Table of Fermi velocity and density of states near the Fermi level for crystals with the fcc structure

Listed are 13 crystals with the fcc structure with their Fermi velocity and density of states near the Fermi level, all calculated with WC as implemented in FLEUR. The crystal structures were relaxed beforehand with PBE.

```
crystal  mean Fermi velocity (×10⁵ m/s)  DOS within 0.2 eV of the Fermi level (states/eV per atom)
Pd                                2.781                                                        2.2
Pt                                4.103                                                        1.9
Ta                                5.511                                                        1.2
Co                                3.682                                                        1.2
Ru                                6.633                                                        1.1
Ir                                7.622                                                        1.0
Sn                               14.488                                                        0.5
Li                                7.990                                                        0.5
In                               13.612                                                        0.5
Al                               15.085                                                        0.4
Cu                               10.742                                                        0.3
Au                               13.090                                                        0.3
Ag                               13.857                                                        0.3
```

Crystals with a higher density of states near the Fermi level mostly have a lower Fermi velocity, though not without exception. The tendency does not hold for Sn and Cu. With a higher density of states near the Fermi level (0.5 states/eV per atom against 0.3 states/eV per atom), Sn still has a higher Fermi velocity (14.488 ×10⁵ m/s against 10.742 ×10⁵ m/s).